The table below lists the volume per atom and maximum atomic spin moment of 9 crystals of space group Pmmn. All values were calculated with PBE+U in VASP 6.6.1.

```json
[
  {"crystal": "GdCu8As2P3", "volume per atom (Å³)": 15.23, "max. spin moment of an atom (μB)": 6.9},
  {"crystal": "KVCrO4", "volume per atom (Å³)": 14.20, "max. spin moment of an atom (μB)": 2.9},
  {"crystal": "VCrTlO4", "volume per atom (Å³)": 14.83, "max. spin moment of an atom (μB)": 2.9},
  {"crystal": "K3Cr2Co2O8", "volume per atom (Å³)": 12.48, "max. spin moment of an atom (μB)": 2.9},
  {"crystal": "SrCrNiO4", "volume per atom (Å³)": 12.82, "max. spin moment of an atom (μB)": 2.3},
  {"crystal": "BaTi2Cr2O9", "volume per atom (Å³)": 12.37, "max. spin moment of an atom (μB)": 2.2},
  {"crystal": "SrTi2Cr2O9", "volume per atom (Å³)": 12.48, "max. spin moment of an atom (μB)": 2.1},
  {"crystal": "CaTi2Cr2O9", "volume per atom (Å³)": 12.77, "max. spin moment of an atom (μB)": 2.1},
  {"crystal": "K5VO4", "volume per atom (Å³)": 20.95, "max. spin moment of an atom (μB)": 1.8}
]
```

Knowing the volume per atom of a crystal in this table says little about its maximum atomic spin moment. The largest volume per atom in the table belongs to K5VO4 (20.95 Å³), and the smallest belongs to BaTi2Cr2O9 (12.37 Å³).